Listed below are the band gap and mean nearest-neighbour distance of 10 sheets that contain indium, each computed at the LDA level with CP2K.

```
crystal                        form  band gap (eV)  mean nearest-neighbour distance (Å)
ScInTeSe2              single layer          0.158                               2.7212
YInCl2         parallel, Cl over Cl          0.000                               2.6970
InSb                   single layer          0.000                               2.9362
Sc2In2Te2SeS3          single layer          0.197                               2.5988
Ga5InS6                single layer          2.441                               2.3266
InBiPBr                single layer          0.000                               2.7901
In2Se3                 single layer          0.319                               2.6835
GaInSb2Te6             single layer          0.000                               2.8519
GaIn3S4                single layer          1.869                               2.4255
ScInGeTe4              single layer          0.000                               2.8137
```

The mean nearest-neighbour distance ranged from 2.3266 Å for Ga5InS6 to 2.9362 Å for InSb. A tendency was seen for the mean nearest-neighbour distance to be smaller in crystals with a larger band gap. For ScInTeSe2 and YInCl2, the relation was reversed: ScInTeSe2 had the larger band gap (0.158 eV, compared with 0.000 eV), yet its mean nearest-neighbour distance (2.7212 Å) was larger than that of YInCl2 (2.6970 Å).